The table lists the distance to the site's neighbours and substitution energy of 9 point defects in crystals that contain gallium, calculated with r2SCAN in VASP 6.6.1.

<table>
<tr><th>crystal</th><th>crystal structure</th><th>defect</th><th>mean distance to neighbours (Å)</th><th>substitution energy (eV)</th></tr>
<tr><td>Ga6PN5</td><td>P3m1</td><td>C-doped, cell of 36 atoms</td><td>1.95</td><td>1.785</td></tr>
<tr><td>GaInN2</td><td>R3m</td><td>C-doped, cell of 28 atoms</td><td>2.08</td><td>3.473</td></tr>
<tr><td>Al2Ga3As2P3</td><td>Cm</td><td>Ni-doped, cell of 30 atoms</td><td>2.28</td><td>2.233</td></tr>
<tr><td>Ga2PN</td><td>P3m1</td><td>Si-doped, cell of 32 atoms</td><td>2.29</td><td>2.117</td></tr>
<tr><td>Al3GaBiAs3</td><td>R3m</td><td>Zn-doped, cell of 32 atoms</td><td>2.47</td><td>0.090</td></tr>
<tr><td>AlGa3P2N2</td><td>P3m1</td><td>Se-doped, cell of 32 atoms</td><td>2.48</td><td>0.559</td></tr>
<tr><td>AlGa2SbAs2</td><td>P3m1</td><td>Sn-doped, cell of 24 atoms</td><td>2.73</td><td>1.530</td></tr>
<tr><td>K2NaGaAs2</td><td>C2/c</td><td>Hg-doped, cell of 24 atoms</td><td>2.75</td><td>1.568</td></tr>
<tr><td>GaW3</td><td>Pm-3n</td><td>Zn-doped, cell of 32 atoms</td><td>2.77</td><td>0.511</td></tr>
</table>

Zn-doped GaW3 has the largest distance to the site's neighbours in the table, 2.77 Å, and C-doped Ga6PN5 has the smallest distance to the site's neighbours, 1.95 Å. The substitution energy and the distance to the site's neighbours tend to move in opposite directions: a higher substitution energy usually comes with a smaller distance to the site's neighbours. Hg-doped K2NaGaAs2 and Zn-doped Al3GaBiAs3 run counter to this tendency. The substitution energy of Hg-doped K2NaGaAs2 (1.568 eV) exceeds that of Zn-doped Al3GaBiAs3 (0.090 eV), whereas the distance to the site's neighbours of Hg-doped K2NaGaAs2 (2.75 Å) is larger than that of Zn-doped Al3GaBiAs3 (2.47 Å). For the 4 entries that contain nitrogen, the mean distance to the site's neighbours comes to 2.20 Å. The other entries average 2.60 Å. Defect energies are given for neutral defects, with atoms exchanged with the pure elements.